For 14 crystals of space group P4/mmm, we calculated the maximum atomic spin moment, density of states near the Fermi level and degree of spin polarisation near the Fermi level with RPBE, using Quantum ESPRESSO. The results are collected in the table that follows. The crystal structures used here had been relaxed beforehand with a different method, PBE. Unlike the other columns, the mean atomic mass requires no calculation of the crystal. The formula alone fixes it.

```
crystal,mean atomic mass (u),max. spin moment of an atom (μB),DOS within 0.2 eV of the Fermi level (states/eV per atom),degree of spin polarisation (%)
Fe3Co2Ni,57.3,2.8,0.85,70.29
Mn2ZnAg,70.8,3.5,0.87,65.55
Mn2ZnCd,71.9,3.3,0.82,60.66
LaFeSO2,51.8,2.7,0.54,57.05
Fe3Co2Pd,65.3,2.9,0.64,56.21
Mn2ZnCu,59.7,3.4,0.90,55.74
LaVSO2,50.8,1.2,0.54,55.55
Fe3Co2Pt,80.1,2.9,0.67,55.26
Fe2CoPd,69.3,2.9,0.66,55.11
Ba2NbRuO6,56.5,0.7,0.25,44.78
Mn2ZnAu,93.1,3.7,0.57,41.61
Mn2ZnPd,70.4,3.7,0.58,37.09
MnFe3Co2,56.7,2.8,0.78,26.38
TiNbPb2O6,65.1,0.2,0.25,13.06
```

There is a general tendency in the table for a larger maximum atomic spin moment to go along with a higher mean atomic mass. Compare LaFeSO2 and TiNbPb2O6: the maximum atomic spin moment is larger for LaFeSO2 (2.7 μB, against 0.2 μB), while the mean atomic mass is lower (51.8 u, against 65.1 u). Along Mn2ZnCu 3.4 μB, Mn2ZnAg 3.5 μB, Mn2ZnAu 3.7 μB, which differ only in one element taken from successive rows of the same group, the maximum atomic spin moment increases throughout. The 4 crystals that contain oxygen have a mean maximum atomic spin moment of 1.2 μB, while the rest average 3.2 μB.